## Band gaps across a set of crystals of space group Cmc2_1

For 9 crystals of space group Cmc2_1, the table gives the band gaps obtained from HSE06@PBE calculations in GPAW 26.7.0. Before these calculations, all structures were relaxed with rev-vdW-DF2. Unlike the other columns, the mean atomic mass comes from the formula rather than from the calculations.

<table>
<tr><th>crystal</th><th>band gap (eV)</th><th>mean atomic mass (u)</th></tr>
<tr><td>BrF3</td><td>3.67</td><td>34</td></tr>
<tr><td>Sn2SbS2I3</td><td>1.28</td><td>100</td></tr>
<tr><td>IF3</td><td>3.24</td><td>46</td></tr>
<tr><td>Sn2SbS2Br3</td><td>1.39</td><td>83</td></tr>
<tr><td>SnPbO2</td><td>2.24</td><td>89</td></tr>
<tr><td>ClF3</td><td>4.61</td><td>23</td></tr>
<tr><td>GeO</td><td>2.72</td><td>44</td></tr>
<tr><td>GePbO2</td><td>2.32</td><td>78</td></tr>
<tr><td>Sn2SbS2Cl3</td><td>1.39</td><td>66</td></tr>
</table>

The band gap and the mean atomic mass tend to move in opposite directions: crystals with a larger band gap mostly show a lower mean atomic mass. The tendency does not hold for SnPbO2 and Sn2SbS2Cl3. Of the two, SnPbO2 has the larger band gap (2.24 eV against 1.39 eV), while its mean atomic mass is higher: 89 u against 66 u.